Calculated net spin moment per atom and ionisation energy of sheets that contain chlorine

I calculated the net spin moment per atom and ionisation energy of 10 sheets that contain chlorine with HSE06, running VASP, and set out the values in the table below. The geometries come from an earlier relaxation with PBEsol.

```
crystal	net moment per atom (μB)	ionisation energy (eV)
NiCl2O8	0.182	9.94
MnNi2Cl6	1.000	7.59
VCrCl6	0.625	7.83
NiCl2	0.667	7.97
MnCl2	1.667	7.61
CoCl2	1.000	7.82
CdNi2Cl6	0.444	8.20
VCl3	0.500	7.88
CrCl3	0.750	8.39
MnCdCl4	0.833	7.83
```

Looking down the table, I see that the crystals with a higher ionisation energy mostly show a smaller net spin moment per atom. Consider CrCl3 and VCl3. The ionisation energy is 8.39 eV for CrCl3 and 7.88 eV for VCl3, so CrCl3 has the higher ionisation energy. Its net spin moment per atom, however, is larger: 0.750 μB, as against 0.500 μB.

The net spin moment per atom ranges from 0.182 μB for NiCl2O8 to 1.667 μB for MnCl2. MnNi2Cl6 and MnCl2 have nearly the same ionisation energy, 7.59 eV and 7.61 eV, but clearly different net spin moments per atom: 1.000 μB and 1.667 μB. Among the crystals that contain manganese, of which there are 3, the net spin moment per atom averages 1.167 μB, while among the rest it averages 0.595 μB.